For each of 10 crystals that contain oxygen, the table gives the minimum optical phonon frequency, static permittivity and electronic permittivity as calculated with PBEsol in the unnamed plane-wave code.

| crystal | min. optical phonon at Γ (cm⁻¹) | static relative permittivity | electronic relative permittivity |
|---|---|---|---|
| LuNbO4 (C2/m) | 42.5 | 38.66 | 4.395 |
| Lu2MgHfO6 (R3) | 117.0 | 15.01 | 4.217 |
| Sr4GeSnO8 (C2/m) | 14.4 | 19.30 | 4.055 |
| MgO (wurtzite) | 190.6 | 6.16 | 3.064 |
| HfSiO4 (P2) | 47.0 | 6.06 | 2.948 |
| Hf3TiO8 (P-43m) | 102.0 | 31.11 | 5.557 |
| ZrO2 (P2_1/c) | 107.1 | 20.55 | 5.309 |
| ZnAlNO (Pmc2_1) | 103.1 | 9.56 | 4.580 |
| Sc2O3 (C2/m) | 100.2 | 20.18 | 4.675 |
| Y2InCu3O6 (C2/m) | 24.5 | 10.85 | 5.241 |

In this table the minimum optical phonon frequency and the static permittivity show no clear relation. At 190.6 cm⁻¹, the minimum optical phonon frequency of MgO is the highest in the table. The minimum optical phonon frequency of Sr4GeSnO8, at 14.4 cm⁻¹, is the lowest. Compare Hf3TiO8 and ZnAlNO: the minimum optical phonon frequency differs little (102.0 cm⁻¹ against 103.1 cm⁻¹), while the static permittivity differs markedly (31.11 against 9.56).